## Crystals of space group Pmmm: lattice parameter b and Fermi velocity

The table lists lattice parameter b and Fermi velocity for 7 crystals of space group Pmmm, calculated with LDA in SIESTA.

| crystal | b (Å) | mean Fermi velocity (×10⁵ m/s) |
|---|---|---|
| TaAlCoRu | 4.1471 | 2.90 |
| FeNiPdPt | 3.7488 | 3.04 |
| NiPdPtRu | 3.7380 | 3.12 |
| TaCoRhRu | 3.7474 | 3.92 |
| TaCoIrRu | 3.7497 | 3.98 |
| TaRu2W | 3.6312 | 4.39 |
| CaCuSO | 3.9855 | 5.80 |

In this set, the Fermi velocity does not follow the lattice parameter b in any clear way. Of the crystals listed, CaCuSO has the highest Fermi velocity (5.80 ×10⁵ m/s) and TaAlCoRu the lowest Fermi velocity (2.90 ×10⁵ m/s).